Point defects in crystals that contain barium: calculated maximum atomic spin moment and maximum gap near the Fermi level

We calculate the maximum atomic spin moment and maximum gap near the Fermi level of 8 point defects in crystals that contain barium with PBE, using VASP, and collect the results in the table below.

\begin{tabular}{lrrrr}
\hline
crystal & crystal structure & defect & max. spin moment of an atom (μB) & max. gap near the Fermi level (eV) \\
\hline
BaZnBO3F & P-6 & B vacancy, cell of 27 atoms & 0.35 & 2.2 \\
BaTi2PbO6 & Imm2 & 25\% Fe & 3.08 & 0.5 \\
Ba4Ti2PtO10 & Cmce & Li interstitial, cell of 35 atoms & 0.53 & 1.0 \\
BaSn2PbF8 & – & F vacancy (site 3 of 4), sheet, cell of 23 atoms & 0.12 & 2.5 \\
Ba2SrSn3O9 & P-3m1 & Sn vacancy (site 1 of 2), cell of 29 atoms & 0.52 & 1.0 \\
BaSrF4 & Pmn2\_1 & Sr vacancy, cell of 23 atoms & 0.24 & 7.0 \\
BaSrTi2O6 & I4mm & 4.17\% As & 0.34 & 0.6 \\
BaO2 & I4/mmm & Ba vacancy, cell of 23 atoms & 0.31 & 2.3 \\
\hline
\end{tabular}

Sort the table by maximum gap near the Fermi level, and the maximum atomic spin moment mostly decreases along it. The tendency breaks for the Li interstitial in Ba4Ti2PtO10 and BaSrTi2O6 with 4.17% As. With 1.0 eV against 0.6 eV, the maximum gap near the Fermi level of the Li interstitial in Ba4Ti2PtO10 is larger, yet its maximum atomic spin moment (0.53 μB) is larger than that of BaSrTi2O6 with 4.17% As (0.34 μB). Averaged over the 3 crystals that contain titanium, the maximum atomic spin moment comes to 1.32 μB. The other crystals give a mean of 0.31 μB. The maximum atomic spin moment ranges from 0.12 μB for the F vacancy in BaSn2PbF8 up to 3.08 μB for BaTi2PbO6 with 25% Fe.